For 8 crystals that contain silver, I calculated the bulk modulus, elastic constant C44 and elastic constant C11 with MACE-MPA-0, using MACE 0.3.16. The values are collected below.

| crystal | bulk modulus (GPa) | C44 (GPa) | C11 (GPa) |
|---|---|---|---|
| Al5GaAg6O12 (P-31m) | 155.26 | 30.89 | 262 |
| Al3CoAg (P3m1) | 121.90 | 64.07 | 193 |
| Ta2CuAgO6 (R32) | 185.06 | 74.67 | 302 |
| AgSiBO4 (I-4) | 120.34 | 42.09 | 207 |
| Ag3Rh3Sb2 (P4mm) | 107.87 | 32.59 | 163 |
| AlCuAg (I4mm) | 98.46 | 63.03 | 99 |
| AgHg4Pd4 (I4/mmm) | 89.79 | 33.51 | 116 |
| GaCd2AgS4 (I-42m) | 52.14 | 25.18 | 64 |

There is a general tendency for the bulk modulus to be higher in crystals whose elastic constant C11 is higher, with some departures. An exception is AgSiBO4: its elastic constant C11 (207 GPa) is higher than that of Al3CoAg (193 GPa), yet its bulk modulus (120.34 GPa) is lower than that of Al3CoAg (121.90 GPa). For the 3 crystals that contain oxygen, the elastic constant C11 averages 257 GPa. The remaining crystals average 127 GPa.